For 8 crystals that contain cobalt I have computed the maximum atomic spin moment and degree of spin polarisation near the Fermi level with rSCAN, using VASP. The results are collected in the table below. I did not relax the structures with the method used for the properties but beforehand, with r2SCAN. Note that only the mean atomic mass is not calculated here: it is determined by the formula.

```
crystal	structure	mean atomic mass (u)	max. spin moment of an atom (μB)	degree of spin polarisation (%)
CdCoO2	P4/mmm	51	2.68	92.1
CoNi	NiAs type	59	1.87	72.7
Co2Ni	CdI2 type	59	1.84	69.8
CoCu	NiAs type	61	1.87	48.0
Fe5Co2Ni2Pt	P4mm	71	3.16	61.2
CoRu	NiAs type	80	1.78	2.9
FeCoNiPt	P4mm	92	3.20	52.8
CoNi2Ir3Si3	P3m1	93	1.40	21.2
```

No crystal in the table exceeds CdCoO2 in degree of spin polarisation near the Fermi level (92.1 %), and none falls below CoRu (2.9 %). I find that mean atomic mass and degree of spin polarisation near the Fermi level tend to move in opposite directions: where the mean atomic mass is higher, the degree of spin polarisation near the Fermi level is usually lower. A counterexample: Fe5Co2Ni2Pt (mean atomic mass 71 u, degree of spin polarisation near the Fermi level 61.2 %) and CoCu (mean atomic mass 61 u, degree of spin polarisation near the Fermi level 48.0 %). The mean atomic mass of Fe5Co2Ni2Pt is higher, yet its degree of spin polarisation near the Fermi level is higher.